This table gives calculated values of the minimum direct gaps for 7 crystals that contain selenium. The calculations used PBE+D2 and were carried out in Quantum ESPRESSO 7.5. The crystal structures used in these calculations had previously been relaxed with PBEsol. The mean atomic mass requires no calculation of the crystal, since it is fixed by the chemical formula.

```
crystal            minimum direct gap (eV)  mean atomic mass (u)
Zn4SeS3 (P3m1)                       1.697                 54.58
MgZnSe2 (R3m)                        1.679                 61.91
MgZn5Se6 (Pmm2)                      1.502                 68.75
VCu3Se4 (P-43m)                      1.232                 69.68
Zn6Te2SeS3 (Pmm2)                    1.188                 68.55
Cd4SeS3 (P3m1)                       0.825                 78.10
Cd6Te2SeS3 (Pmm2)                    0.564                 92.07
```

Crystals with a higher mean atomic mass generally have a smaller minimum direct gap, although the relation is not strict. MgZn5Se6 and Zn6Te2SeS3 do not follow the tendency. The mean atomic mass is 68.75 u for MgZn5Se6 and 68.55 u for Zn6Te2SeS3, so higher for MgZn5Se6, while the minimum direct gap of MgZn5Se6 (1.502 eV) is larger than that of Zn6Te2SeS3 (1.188 eV).